Calculated longitudinal speed of sound, formation energy and transverse speed of sound for crystals that contain copper

We calculated the longitudinal speed of sound, formation energy and transverse speed of sound of 10 crystals that contain copper with MACE-MPA-0, using MACE, and the results are collected in the table.

```
crystal        structure  longitudinal speed of sound (km/s)  formation energy (eV/atom)  transverse speed of sound (km/s)
LaYCu2Te2O2         P4mm                               4.016                     −1.9173                               2.0
ScCuTe2             P3m1                               3.885                     −0.7867                               2.0
Ti2MnAl2FeCu2      P-4m2                               5.803                     −0.2754                               3.2
LuYCu6              R-3m                               3.857                     −0.1735                               1.9
Al2CuAg             Pmm2                               4.831                     −0.0640                               2.4
Nb2CuRu           P4/mmm                               4.788                     −0.0319                               2.3
CuSn4               Ccce                               2.913                      0.0253                               1.1
In3Cu4Sn            Pmm2                               3.316                      0.0322                               1.5
CuSeCN               R3m                               4.080                      0.1692                               1.7
Cu2Ru               Immm                               5.207                      0.3046                               2.4
```

If we compare the transverse speed of sound with the longitudinal speed of sound, we find that the two rise together for the most part. The tendency does not always hold. For ScCuTe2 the transverse speed of sound is 2.0 km/s, for CuSeCN it is 1.7 km/s. The longitudinal speed of sound of ScCuTe2 is 3.885 km/s, which is lower than the 4.080 km/s of CuSeCN. Of all the crystals listed, Ti2MnAl2FeCu2 has the highest transverse speed of sound (3.2 km/s) and CuSn4 the lowest (1.1 km/s).